### Calculated values of shear modulus and density for crystals that contain ruthenium

Calculations with PET-OMat-S in UPET 0.3.1 were made for 13 crystals that contain ruthenium, and the shear modulus and density obtained from them are listed below.

```
crystal,shear modulus (GPa),density (g/cm³)
RuGe (CsCl type),66.63,10.3
IrRuSi4 (P4/mmm),46.23,7.2
Ru3Mo (Cu3Au type),138.53,11.6
CoNiRhRu (Pc),105.44,10.6
LaYRu6Si4 (Pmmm),70.35,7.9
ScNbRu2Si2 (Pmn2_1),75.98,7.1
Al3Cu2Ru5 (P2/m),82.17,8.9
YRhRu2Si2 (Cmmm),91.76,7.7
TaNbCoRu5 (Pmm2),112.74,12.1
Ni6PtRu (Pmm2),75.71,11.3
TiRuS4 (Cmmm),25.34,4.1
CoRh3Ru2 (P3m1),145.97,11.7
TiNi2RuSi8 (Cmmm),68.17,4.7
```

As a tendency, the shear modulus increased along with the density across the table. This did not hold for RuGe and ScNbRu2Si2. The density of RuGe was higher (10.3 g/cm³ against 7.1 g/cm³), while its shear modulus was lower (66.63 GPa against 75.98 GPa). The comparison of Ni6PtRu with YRhRu2Si2 gave one more exception. In spite of the higher density of Ni6PtRu, 11.3 g/cm³ compared with 7.7 g/cm³, its shear modulus of 75.71 GPa was lower than the 91.76 GPa of YRhRu2Si2. Averaged over the 3 crystals that contain cobalt, the shear modulus came to 121.38 GPa, against 74.09 GPa for the remaining crystals.